## Calculated mean nearest-neighbour distance, transverse speed of sound and longitudinal speed of sound for crystals that contain sulfur

Each row of the table is one of 6 crystals that contain sulfur, and the columns give the mean nearest-neighbour distance, transverse speed of sound and longitudinal speed of sound. All values come from calculations with PBE, run in VASP 6.6.1.

| crystal | mean nearest-neighbour distance (Å) | transverse speed of sound (km/s) | longitudinal speed of sound (km/s) |
|---|---|---|---|
| BaSnSO6 (F-43m) | 1.881 | 3.9 | 6.458 |
| MgZn2TeS2 (Imm2) | 2.453 | 2.4 | 4.600 |
| Sn4Se3S (Pm-3m) | 3.007 | 2.2 | 3.966 |
| Ge4Te3S (R3m) | 2.668 | 1.9 | 3.373 |
| Zn2CdHg3S6 (P3m1) | 2.470 | 1.8 | 3.703 |
| MgCdHg2Te3S (Pm) | 2.698 | 1.5 | 3.019 |

- There is a tendency, with some exceptions, for the longitudinal speed of sound to be lower in crystals where the mean nearest-neighbour distance is larger.
- Compare Sn4Se3S with Ge4Te3S. Although Sn4Se3S has the larger mean nearest-neighbour distance (3.007 Å, against 2.668 Å for Ge4Te3S), its longitudinal speed of sound of 3.966 km/s is higher than the 3.373 km/s of Ge4Te3S.
- Sn4Se3S has the largest mean nearest-neighbour distance in this set, 3.007 Å, while BaSnSO6 has the smallest, 1.881 Å.